### A table of volume per atom, minimum optical phonon frequency and maximum zone-centre phonon frequency without LO shift for crystals that contain lanthanum

The table below lists the volume per atom, minimum optical phonon frequency and maximum zone-centre phonon frequency without LO shift of 21 crystals that contain lanthanum, all calculated with PET-OMat-S in UPET.

```
crystal,volume per atom (Å³),min. optical phonon at Γ (cm⁻¹),"max. phonon at Γ, no LO shift (cm⁻¹)"
LaMgBN (P4/nmm),15.864,86,1083
LaTaPb2O6 (Pmm2),18.126,-117,816
LaAl2FeO6 (Fm-3m),10.544,-266,792
LaZnTlMoO6 (F-43m),13.070,-196,771
La2TiVO6 (Fm-3m),12.492,-219,730
La2ScAlO6 (P4/mmm),12.324,-109,725
La2AlGaO6 (P4/mmm),11.538,66,665
La3YTi4O12 (Im-3m),12.261,-189,656
La2NbZnO6 (P4/mmm),13.264,-107,649
La2Mn2N3Cl3 (P-6m2),19.761,-132,557
LaTa2AlS8 (Cm),24.179,-27,476
Li2La2Si2Sn (Cmc2_1),22.867,55,432
LaSi6 (Cmcm),18.744,38,419
LaCoPdSi2 (I-4m2),17.357,125,341
LaNi3Sn2 (P6/mmm),18.699,-51,244
LaVMo2 (P2/m),20.104,68,237
LaCoAgGe2 (I-4m2),19.439,82,218
La4Se3 (R-3m),31.163,47,177
La2GaNiSb4 (P-4m2),25.467,-36,172
La5Pb3Br (P6_3/mcm),32.614,32,154
La3Pb (Cu3Au type),32.805,69,96
```

The table shows an opposing tendency: a higher maximum zone-centre phonon frequency without LO shift usually goes with a smaller volume per atom. Compare LaMgBN with La2AlGaO6. The maximum zone-centre phonon frequency without LO shift is higher for LaMgBN, 1083 cm⁻¹ against 665 cm⁻¹, and still the volume per atom of LaMgBN is larger: 15.864 Å³ against 11.538 Å³. Compare LaTaPb2O6 with La3YTi4O12 and the rule fails again. The maximum zone-centre phonon frequency without LO shift is higher for LaTaPb2O6, 816 cm⁻¹ rather than 656 cm⁻¹. The volume per atom, however, is larger for LaTaPb2O6: 18.126 Å³, where La3YTi4O12 has 12.261 Å³. The mean volume per atom reaches 27.848 Å³ in the 3 crystals that contain lead and 17.730 Å³ in the remaining crystals. La3Pb has the largest volume per atom in the table, 32.805 Å³, while LaAl2FeO6 has the smallest, 10.544 Å³. A minus sign in front of a phonon frequency marks it as imaginary. Whenever such a value appears, the structure is not stable in the form given here.